**Effective hole mass, volume per atom, formation energy and density of selected crystals that contain tin**

Calculation setup: PBE+D3, code SIESTA 5.4.2. The table gives effective hole mass, volume per atom, formation energy and density for 10 crystals that contain tin.

| crystal | hole mass (mₑ) | volume per atom (Å³) | formation energy (eV/atom) | density (g/cm³) |
|---|---|---|---|---|
| CdSnO2 (P4mm) | 0.759 | 17.35 | -1.116 | 6.29 |
| MgZnSn2O6 (R3) | 2.188 | 11.86 | -1.861 | 5.93 |
| Mg2Zn4CdSnO8 (P1) | 1.875 | 13.45 | -1.671 | 5.16 |
| Si3SnO8 (P2) | 1.317 | 8.93 | -2.325 | 5.13 |
| SnPbP2 (R3m) | 0.414 | 31.87 | 0.093 | 5.05 |
| Cs2SnPbBr5Cl (Amm2) | 0.097 | 39.22 | -1.775 | 4.35 |
| Cs2CdSnBr5Cl (Amm2) | 0.236 | 35.63 | -1.759 | 4.34 |
| Mg3Si2SnN6 (P31m) | 1.372 | 11.98 | -0.880 | 3.83 |
| Cs2BaSnBr5Cl (Amm2) | 0.306 | 41.79 | -2.117 | 3.80 |
| Mg2SiSnP4 (I-4) | 0.388 | 23.12 | -0.410 | 2.87 |

In most cases, the crystal with the larger effective hole mass has the smaller volume per atom. Compare Mg2Zn4CdSnO8 with Si3SnO8: effective hole mass 1.875 mₑ against 1.317 mₑ, so Mg2Zn4CdSnO8 has the larger effective hole mass. Its volume per atom, 13.45 Å³, is still larger than the 8.93 Å³ of Si3SnO8. 4 of the crystals contain oxygen. Their mean effective hole mass is 1.535 mₑ, compared with 0.469 mₑ for the rest.